All values of distance to the site's neighbours and substitution energy in this table come from r2SCAN calculations performed with the unnamed plane-wave code on 11 bismuth-doped crystals.

| crystal | crystal structure | defect | mean distance to neighbours (Å) | substitution energy (eV) |
|---|---|---|---|---|
| ZnS | P6_3mc | Bi-doped, cell of 32 atoms | 2.59 | 3.964 |
| SiGeSnN4 | Pm | Bi-doped, cell of 28 atoms | 2.14 | 3.340 |
| Hf3TiTe8 | – | Bi-doped, sheet, cell of 36 atoms | 2.97 | 1.906 |
| HgTe | P3_221 | Bi-doped, cell of 24 atoms | 3.10 | 0.647 |
| SiGe6 | R-3m | Bi-doped, cell of 42 atoms | 2.70 | 1.628 |
| SrSc2O4 | Cmcm | Bi-doped, cell of 42 atoms | 2.34 | 7.164 |
| TaC | rock salt | Bi-doped, cell of 54 atoms | 2.33 | 7.520 |
| Ba3ZrHf2O9 | P4/mmm | Bi-doped, cell of 30 atoms | 2.21 | 9.051 |
| SbS2 | – | Bi-doped, sheet, cell of 30 atoms | 2.93 | 1.655 |
| LaAlO3 | R-3c | Bi-doped, cell of 40 atoms | 2.23 | 9.334 |
| Si5Ge6Sn | P3m1 | Bi-doped, cell of 48 atoms | 2.69 | 1.015 |

- The smallest distance to the site's neighbours is found for Bi-doped SiGeSnN4 (2.14 Å), the largest distance to the site's neighbours for Bi-doped HgTe (3.10 Å).
- There is a general tendency for the substitution energy to be lower where the distance to the site's neighbours is larger.
- This does not hold for Bi-doped Hf3TiTe8 compared with Bi-doped Si5Ge6Sn. With a larger distance to the site's neighbours, 2.97 Å versus 2.69 Å, Bi-doped Hf3TiTe8 nonetheless has a higher substitution energy, 1.906 eV versus 1.015 eV.
- Splitting the table into the 3 crystals that contain oxygen and the rest gives mean values of distance to the site's neighbours of 2.26 Å and 2.68 Å, respectively.